This entry collects 12 films that contain sulfur. For each one, the minimum direct gap and electron affinity were calculated with PBEsol+D3, and the runs were done in SIESTA. The geometries used here come from an earlier relaxation with PBEsol, not with the method that produced the tabulated values.

```
crystal           crystal structure                    film  minimum direct gap (eV)  electron affinity (eV)
ZnCd2SeS2(100)                I-4m2                   8.1 Å                     1.74                    4.04
La2SO2(11-20)                 P-3m1                   6.0 Å                     2.45                    1.46
Zn2CdSe2S(11-20)               P3m1                   8.1 Å                     2.08                    3.72
InAgS2(110)                   I-42d                   6.2 Å                     1.68                    4.25
MgZn4S5(100)                    I-4                   8.6 Å                     1.79                    4.08
K2SBr2O5(11-20)                   –  12 Å, S at the surface                     3.23                    3.12
LiAlS2(11-20)                  P3m1                   5.6 Å                     2.85                    3.32
MgCd3S4(010)                 P2_1/m                   7.6 Å                     0.56                    4.56
CsLuS2(11-20)              P6_3/mmc                   5.9 Å                     1.80                    1.73
Mg3ZnS4(11-20)                 R-3m                   7.3 Å                     1.75                    3.35
MgZnCd2S4(010)                   Cm                   4.0 Å                     3.06                    3.34
CuBiS2(100)                    Pnma                  15.4 Å                     0.60                    4.26
```

Looking down the table, you will see that a smaller minimum direct gap mostly comes with a larger electron affinity, although not in every case. Compare MgZnCd2S4(010) with CsLuS2(11-20). The electron affinity is 3.34 eV for MgZnCd2S4(010) and 1.73 eV for CsLuS2(11-20), so MgZnCd2S4(010) has the larger electron affinity. Even so, its minimum direct gap is larger: 3.06 eV against 1.80 eV. The electron affinity barely separates InAgS2(110) from CuBiS2(100), 4.25 eV against 4.26 eV, while the minimum direct gap does: 1.68 eV for InAgS2(110) and 0.60 eV for CuBiS2(100). The largest minimum direct gap in the table belongs to K2SBr2O5(11-20), at 3.23 eV. At the other end, MgCd3S4(010) has the smallest minimum direct gap, at 0.56 eV.